Crystals that contain tin: calculated maximum zone-centre phonon frequency without LO shift, Young's modulus and Poisson's ratio

Using UPET, I obtained the maximum zone-centre phonon frequency without LO shift, Young's modulus and Poisson's ratio of 9 crystals that contain tin at the PET-OMat-S level. These calculated values are listed in the table. I obtained the mean atomic mass from the chemical formula alone, not from the calculations. Calculations of this kind do not show whether all of these crystals can be made, and some of them exist only on paper.

```
crystal,mean atomic mass (u),"max. phonon at Γ, no LO shift (cm⁻¹)",Young's modulus (GPa),Poisson's ratio
Si3Ge2SnN8 (C2),33,922,268,0.277
Co3Cu3Sn2 (Amm2),76,237,140,0.322
VCoSn (half-Heusler),76,251,123,0.351
GeSn3C2 (Cm),75,540,118,0.251
Si6Ge7Sn (R3),57,391,116,0.213
CoNiSn8 (C222),107,180,74,0.269
CuAgAu2Sn2 (Cmcm),134,172,55,0.392
CuAuSnBi (P3m1),147,187,43,0.398
SnBi (rock salt),164,67,40,0.362
```

On the whole, the Young's modulus falls as the mean atomic mass rises: where the mean atomic mass is higher, the Young's modulus is mostly lower. I find a departure from this tendency in Co3Cu3Sn2 and Si6Ge7Sn. The mean atomic mass is 76 u for Co3Cu3Sn2 and 57 u for Si6Ge7Sn, so it is higher for Co3Cu3Sn2, yet the Young's modulus of Co3Cu3Sn2, 140 GPa, is higher than the 116 GPa of Si6Ge7Sn. Of the crystals in the table, 3 contain germanium. Their Young's modulus averages 167 GPa, against 79 GPa for all others. The Young's modulus ranges from 40 GPa for SnBi to 268 GPa for Si3Ge2SnN8.